# Table of crystals of four elements with their elastic constant C13, minimum optical phonon frequency, volume per atom and elastic constant C44

I calculated the elastic constant C13, minimum optical phonon frequency, volume per atom and elastic constant C44 for 12 crystals of four elements with PET-OMAD-S, using UPET 0.3.1, and put the results in the table below.

```
crystal,C13 (GPa),min. optical phonon at Γ (cm⁻¹),volume per atom (Å³),C44 (GPa)
Li2TaAsO6 (P4/m),62,-219.20,10.321,87
Al3CuTe2S3 (P-62m),31,-53.29,27.158,6
InTlSeS (P4/mmm),48,33.74,24.022,14
Zn3CdTeS3 (P3m1),37,33.97,22.684,19
Ba3In2O5F2 (I4/mmm),61,38.72,16.566,30
ZnInPTe (R3m),30,44.01,26.651,21
ZnAg2SnS4 (I-42m),57,50.54,22.251,28
ZrHfRu2Sb2 (R3m),121,62.34,20.364,27
TaNbSi2C4 (P3m1),139,63.34,12.221,38
Zn2WGeO6 (R3),73,64.37,11.861,41
TaNbWC3 (I4mm),158,77.29,10.749,102
VW3Si7Ge (I4mm),95,138.47,13.371,165
```

As a rule, a larger volume per atom goes along with a lower elastic constant C44 in this table, though it doesn't hold for every pair. One exception is VW3Si7Ge compared with Li2TaAsO6: the volume per atom of VW3Si7Ge is larger (13.371 Å³ against 10.321 Å³), but its elastic constant C44 is higher, at 165 GPa against 87 GPa. Averaged over the 3 crystals that contain tungsten, the elastic constant C44 is 103 GPa, compared with 30 GPa for the others. Quick note on reading the table: a negative frequency there is really an imaginary one, and it means the structure is not stable in this form.